Maximum shift of a host atom, outward shift of the neighbours and defect formation energy of point defects in crystals that contain platinum

This table brings together 8 point defects in crystals that contain platinum and their maximum shift of a host atom, outward shift of the neighbours and defect formation energy. The numbers come from PET-OMAD-S calculations run in UPET 0.3.1.

| crystal | crystal structure | defect | max. shift of a host atom (Å) | mean outward shift of neighbours (Å) | defect formation energy (eV) |
|---|---|---|---|---|---|
| Ba2AuPtAs2 | P-6m2 | Au-on-Pt antisite, cell of 24 atoms | 0.1 | 0.1 | 0.06 |
| AuPt | R-3m | Au-on-Pt antisite, cell of 32 atoms | 0.0 | 0.0 | 0.15 |
| NiPd2PtSi4 | Pm | Pd-on-Pt antisite (site 2 of 2), cell of 32 atoms | 0.0 | 0.0 | 0.25 |
| Pt2TeSe3 | – | Te-on-Pt antisite (next to 6 Se), sheet, cell of 24 atoms | 0.3 | 0.3 | 1.42 |
| LiPdPt6 | P4/mmm | Pt vacancy (next to 4 Pd and 8 Pt), cell of 31 atoms | 0.1 | 0.0 | 1.44 |
| Pt4Si3Ge | Pm | Pt vacancy (site 3 of 4), cell of 31 atoms | 0.3 | -0.1 | 1.79 |
| PtIrSi2 | P2_1/m | Si-on-Ir antisite, cell of 32 atoms | 0.3 | 0.0 | 2.19 |
| Ti2NiPtSi2 | Pmn2_1 | Si vacancy (next to 3 Ni, 1 Pt and 5 Ti), cell of 23 atoms | 0.2 | -0.1 | 3.53 |

Looking down the defect formation energy column, the largest value belongs to the Si vacancy in Ti2NiPtSi2 (3.53 eV) and the smallest to the Au-on-Pt antisite in Ba2AuPtAs2 (0.06 eV). On the whole, crystals with a higher defect formation energy have a smaller outward shift of the neighbours, though not every pair follows this. Not all crystals follow this pattern. The defect formation energy is higher for the Te-on-Pt antisite in Pt2TeSe3 (1.42 eV) than for the Au-on-Pt antisite in AuPt (0.15 eV), whereas the outward shift of the neighbours of the Te-on-Pt antisite in Pt2TeSe3 (0.3 Å) is larger than that of the Au-on-Pt antisite in AuPt (0.0 Å). If we split the table, the 4 crystals that contain silicon come to a mean defect formation energy of 1.94 eV, against 0.77 eV for all others. The defect formation energy of the Te-on-Pt antisite in Pt2TeSe3, 1.42 eV, is very close to that of the Pt vacancy in LiPdPt6, 1.44 eV. Their outward shift of the neighbours is not: 0.3 Å for the Te-on-Pt antisite in Pt2TeSe3 and 0.0 Å for the Pt vacancy in LiPdPt6. Each defect is neutral, and its energy assumes that atoms are exchanged with the pure elements.